### Films that contain magnesium: calculated ionisation energy and minimum direct gap

For 12 films that contain magnesium, the ionisation energy and minimum direct gap were calculated with VASP at the HSEsol level. The results are given in the table. The crystal structures had been relaxed beforehand with r2SCAN.

| crystal | crystal structure | film | ionisation energy (eV) | minimum direct gap (eV) |
|---|---|---|---|---|
| Mg2Ge(311) | antifluorite | 17.3 Å | 4.020 | 0.346 |
| MgZn2CdO4(010) | Amm2 | 8.0 Å | 5.624 | 0.646 |
| MgZnSe2(10-10) | R-3m | 4.4 Å | 5.018 | 0.954 |
| MgSiAs2(110) | I-42d | 6.3 Å | 5.531 | 0.968 |
| MgTe(001) | rock salt | 11.9 Å | 5.537 | 1.731 |
| MgCdSe2(11-20) | R-3m | 3.9 Å | 5.980 | 2.112 |
| MgZn3CdSe5(100) | Imm2 | 4.1 Å | 6.397 | 3.133 |
| MgSb2O6(100) | P4_2/mnm | 9.4 Å | 9.488 | 3.363 |
| MgCdS2(11-20) | R3m | 6.1 Å | 6.767 | 3.382 |
| MgZn4S5(11-20) | R3m | 3.9 Å | 6.996 | 4.154 |
| MgZnO2(001) | I4_1/amd | 4.3 Å | 5.569 | 4.181 |
| MgV2O6(010) | C2/m | 6.9 Å | 8.815 | 4.294 |

The extremes of the minimum direct gap are given by MgV2O6(010) with 4.294 eV at the upper end and by Mg2Ge(311) with 0.346 eV at the lower end. Where the minimum direct gap is larger, the ionisation energy is mostly higher too. A departure from this tendency is seen for MgZnO2(001) and MgZn3CdSe5(100). Although the minimum direct gap of MgZnO2(001) (4.181 eV) is larger than that of MgZn3CdSe5(100) (3.133 eV), its ionisation energy is lower, at 5.569 eV against 6.397 eV. For MgSiAs2(110) relative to MgZn2CdO4(010), too, the tendency is not observed. With 0.968 eV against 0.646 eV, the minimum direct gap of MgSiAs2(110) is larger, whereas its ionisation energy of 5.531 eV is lower than the value of 5.624 eV found for MgZn2CdO4(010).